## Crystals of space group P-31m: static permittivity, refractive index, mean nearest-neighbour distance and longitudinal speed of sound

What follows is a table of 6 crystals of space group P-31m. For each, the static permittivity, refractive index, mean nearest-neighbour distance and longitudinal speed of sound come from calculations with PBEsol, carried out in the unnamed plane-wave code.

| crystal | static relative permittivity | long-wavelength refractive index | mean nearest-neighbour distance (Å) | longitudinal speed of sound (km/s) |
|---|---|---|---|---|
| MgPb2Br6 | 16.1 | 2.237 | 2.76 | 2.972 |
| MgSn2Br6 | 19.2 | 2.348 | 2.75 | 3.256 |
| SrBi2O6 | 11.7 | 2.111 | 2.17 | 4.276 |
| ThHf2O6 | 23.1 | 2.137 | 2.11 | 5.433 |
| ThSn2O6 | 15.1 | 2.074 | 2.10 | 5.803 |
| ThZr2O6 | 25.4 | 2.178 | 2.12 | 6.241 |

No crystal here exceeds ThZr2O6 in longitudinal speed of sound, which reaches 6.241 km/s, and none falls below MgPb2Br6, at 2.972 km/s. The mean nearest-neighbour distance and the longitudinal speed of sound are broadly linked in an inverse way, in that crystals with a larger mean nearest-neighbour distance mostly show a lower longitudinal speed of sound. The tendency does not hold everywhere. Compared with ThHf2O6, ThZr2O6 has a larger mean nearest-neighbour distance (2.12 Å against 2.11 Å) but a higher longitudinal speed of sound (6.241 km/s against 5.433 km/s). The 3 crystals that contain thorium have a mean longitudinal speed of sound of 5.826 km/s, while the rest average 3.501 km/s.